The entries in the table are the maximum zone-centre phonon frequency without LO shift, elastic constant C33 and density of 12 crystals of space group P4/mmm that contain platinum, computed with PET-OMat-S in UPET.

| crystal | max. phonon at Γ, no LO shift (cm⁻¹) | C33 (GPa) | density (g/cm³) |
|---|---|---|---|
| PtW2Ge5 | 169.05 | 153.4 | 11.7 |
| Ni9PtRu2 | 255.72 | 274.1 | 10.9 |
| Al5Ni2PtRu2 | 371.09 | 285.6 | 8.1 |
| Al6Cu3PtRu2 | 402.63 | 207.4 | 7.6 |
| MnPt | 207.88 | 212.1 | 13.9 |
| PdPt | 200.01 | 237.8 | 16.3 |
| Fe5Co2Ni2Pt | 255.12 | 228.3 | 9.8 |
| Sc2V2CuPt | 240.90 | 112.8 | 7.4 |
| Zr2CuPt | 216.29 | 156.2 | 10.1 |
| FeCo6Pt | 249.06 | 206.8 | 10.8 |
| TaNbPt6 | 186.02 | 333.8 | 18.8 |
| Fe6CoPt | 277.75 | 217.9 | 9.9 |

The density ranges from 7.4 g/cm³ for Sc2V2CuPt to 18.8 g/cm³ for TaNbPt6. On the whole, the maximum zone-centre phonon frequency without LO shift is lower where the density is higher. An exception is found in Fe6CoPt and Sc2V2CuPt, where the crystal with the higher density, Fe6CoPt (9.9 g/cm³ against 7.4 g/cm³), has the higher maximum zone-centre phonon frequency without LO shift, 277.75 cm⁻¹ against 240.90 cm⁻¹. Among the entries, 3 crystals contain copper. Their density averages 8.4 g/cm³, while the others average 12.2 g/cm³.